### Volume per atom, formation energy and density of crystals that contain phosphorus

Below you will find 12 crystals that contain phosphorus, together with their volume per atom, formation energy and density. These numbers were calculated using VASP 6.6.1 and MS0. The mean atomic mass in the table is not a result of the calculations. It follows directly from the chemical formula.

```
crystal,structure,mean atomic mass (u),volume per atom (Å³),formation energy (eV/atom),density (g/cm³)
P2SeO2,I4/mmm,34.58,12.6,-0.1296,4.6
Mo3AsP2,R32,70.79,14.8,-0.4246,7.9
Mo6As5P,P-62m,81.77,15.6,-0.2935,8.7
GaB2SbP2,P3m1,45.84,16.6,0.0005,4.6
Nb6As5P,P-62m,80.25,17.0,-0.7660,7.8
CaCuP,P6_3/mmc,44.87,18.6,-0.8615,4.0
Li3PS4,I-42m,22.50,19.2,-1.0797,1.9
Ga2In2AsP3,R3m,67.12,23.8,-0.3006,4.7
SiSnPb2P4,I-4,85.64,25.3,0.1194,5.6
In3AsP2,Imm2,80.22,26.8,-0.2495,5.0
Al4In2Sb4AsP,Cm,77.54,28.6,-0.2434,4.5
ZrPbPI,R3m,114.07,30.3,-0.4983,6.2
```

The formation energy ranges from -1.0797 eV/atom for Li3PS4 up to 0.1194 eV/atom for SiSnPb2P4. There is no clear link between the mean atomic mass and the formation energy among these crystals. Compare Nb6As5P with In3AsP2. Their mean atomic mass is almost identical, at 80.25 u and 80.22 u, yet the formation energy is -0.7660 eV/atom for Nb6As5P and -0.2495 eV/atom for In3AsP2.